This table holds calculated minimum direct gaps for 11 crystals that contain nitrogen. The method is PBEsol+D3(BJ), and the program is GPAW 26.7.0. The structures used here were relaxed with PBE+D3(BJ) in advance. Mean atomic mass comes from the formula, not from the calculations.

```
crystal     structure  mean atomic mass (u)  minimum direct gap (eV)
Ga4PN3           Imm2                  44.0                     0.26
InB3PN3          Pmm2                  27.5                     0.29
B2PN            P-6m2                  16.7                     0.57
AlGa5N6         P-6m2                  38.3                     1.66
Al2Ga3B3N8       Pmm2                  25.5                     1.89
GaAlN2          P-6m2                  31.2                     2.01
AlIn2B3N6         P-6                  31.1                     2.02
Al2GaBN4         Amm2                  23.8                     2.06
AlB5N6          P-6m2                  13.8                     2.53
AlB5N6           Amm2                  13.8                     2.79
AlB7N8           Cmm2                  13.4                     3.90
```

The minimum direct gap is largest for AlB7N8, at 3.90 eV, and smallest for Ga4PN3, at 0.26 eV. By and large, the crystals with the higher mean atomic mass are those with the smaller minimum direct gap. Against this tendency, the mean atomic mass of AlIn2B3N6 exceeds that of B2PN (31.1 u against 16.7 u), while its minimum direct gap is larger: 2.02 eV against 0.57 eV. AlGa5N6 likewise runs against the trend. Its mean atomic mass of 38.3 u is higher than the 27.5 u of InB3PN3, while its minimum direct gap of 1.66 eV is larger than the 0.29 eV of InB3PN3. The 3 entries that contain phosphorus average 0.37 eV in minimum direct gap, against 2.36 eV for all other entries.